**Point defects in crystals that contain nitrogen: density of states near the Fermi level, distance to the site's neighbours and change in volume per atom**

For 8 point defects in crystals that contain nitrogen, the density of states near the Fermi level, distance to the site's neighbours and change in volume per atom were calculated with PBEsol, using the unnamed code. The results are gathered in the table below.

| crystal | crystal structure | defect | DOS within 0.4 eV of the Fermi level (states/eV per atom) | mean distance to neighbours (Å) | change in volume (%) |
|---|---|---|---|---|---|
| Ti6CN5 | C2/m | 20% O | 0.4 | 2.173 | 0.53 |
| AlTlNi6N2 | P4/mmm | 16.7% Zn | 0.6 | 2.034 | 6.47 |
| In2AsN | R3m | Sn-doped, cell of 28 atoms | 0.2 | 2.361 | 0.66 |
| HfTi2CN2 | Imm2 | Zr-doped, cell of 30 atoms | 0.3 | 2.231 | 1.76 |
| Al5GaAs3N3 | P3m1 | Ge-doped, cell of 48 atoms | 0.1 | 2.411 | −0.29 |
| HfTiCN | R-3m | 12.5% B | 0.3 | 2.240 | 0.67 |
| In5P3N2 | R3m | Ru-doped, cell of 30 atoms | 0.1 | 1.837 | −2.04 |
| MoN | WC type | As-doped, cell of 36 atoms | 0.5 | 2.376 | 3.79 |

There is a tendency in the table for the change in volume per atom to be larger where the density of states near the Fermi level is higher. Ti6CN5 with 20% O and Zr-doped HfTi2CN2 are one example that goes against this tendency. Ti6CN5 with 20% O has the higher density of states near the Fermi level (0.4 states/eV per atom against 0.3 states/eV per atom), but its change in volume per atom is smaller: 0.53 % against 1.76 %.